**Table of ionisation energy and mean nearest-neighbour distance for a set of sheets that contain tungsten**

Listed below are the ionisation energy and mean nearest-neighbour distance of 9 sheets that contain tungsten. All values are calculated, with rVV10 as the method and the unnamed code as the program.

| crystal | form | ionisation energy (eV) | mean nearest-neighbour distance (Å) |
|---|---|---|---|
| HfW2O8 | 2 layers | 9.034 | 1.81 |
| WMoO6 | 2 layers | 8.849 | 1.79 |
| ZnWO4 | 2 layers | 7.671 | 1.87 |
| WMoSe4 | single layer | 5.339 | 2.57 |
| Ag2WSe4 | 2 layers | 5.271 | 2.48 |
| WMoTe2S2 | single layer | 5.171 | 2.54 |
| WSe2 | 5 layers | 4.996 | 2.57 |
| WMoTe4 | 3 layers | 4.856 | 2.77 |
| WTeSe | 2 layers | 4.282 | 2.65 |

The largest mean nearest-neighbour distance in the table belongs to WMoTe4 (2.77 Å), the smallest to WMoO6 (1.79 Å). A larger mean nearest-neighbour distance is, for the most part, accompanied by a lower ionisation energy. The comparison of WMoSe4 with WMoTe2S2 runs against this tendency. Although the mean nearest-neighbour distance of WMoSe4 is larger, at 2.57 Å compared with 2.54 Å, its ionisation energy of 5.339 eV is higher than the 5.171 eV of WMoTe2S2.